## Calculated band gap and ionisation energy of films with (110) faces

Below are 17 films with (110) faces, each with its band gap and ionisation energy as calculated with PBE0@PBE in GPAW. Before these calculations, we relax all crystal structures with r2SCAN.

```
crystal        crystal structure    film  band gap (eV)  ionisation energy (eV)
ZnF2(110)                 rutile   6.8 Å          6.712                  10.868
SiGeO4(110)               C222_1  14.9 Å          6.978                   9.985
GeO2(110)                  I-42d   5.4 Å          5.050                   9.784
Cs3AlF6(110)               Fm-3m   6.5 Å          7.497                   8.359
SiO2(110)                 C222_1  13.0 Å          4.529                   8.085
Ge2N2O(110)               Cmc2_1  14.8 Å          4.332                   7.896
BN(110)              zinc blende   6.4 Å          4.432                   7.880
ZnO(110)             zinc blende  11.3 Å          3.439                   7.817
ZnS(110)             zinc blende   9.5 Å          4.287                   7.230
AlN(110)             zinc blende  15.5 Å          4.797                   6.972
Ba2YTaO6(110)              Fm-3m   8.9 Å          4.447                   6.861
MgO(110)               rock salt  19.3 Å          4.514                   6.381
MgTe(110)              rock salt  12.5 Å          1.957                   5.619
PbTe(110)              rock salt  13.7 Å          1.919                   5.384
ZrGeTe4(110)              Cmc2_1  11.6 Å          1.623                   5.348
SrSe(110)              rock salt  13.2 Å          3.466                   5.154
Rb2Se(110)          antifluorite   5.7 Å          3.080                   4.199
```

Ranking the crystals by band gap and by ionisation energy gives broadly similar orders, with a larger band gap usually meaning a higher ionisation energy. Counter to this tendency, the ionisation energy of AlN(110) (6.972 eV) is lower than that of Ge2N2O(110) (7.896 eV), even though the band gap of AlN(110) is larger (4.797 eV vs 4.332 eV). The band gap ranges from 1.623 eV for ZrGeTe4(110) to 7.497 eV for Cs3AlF6(110).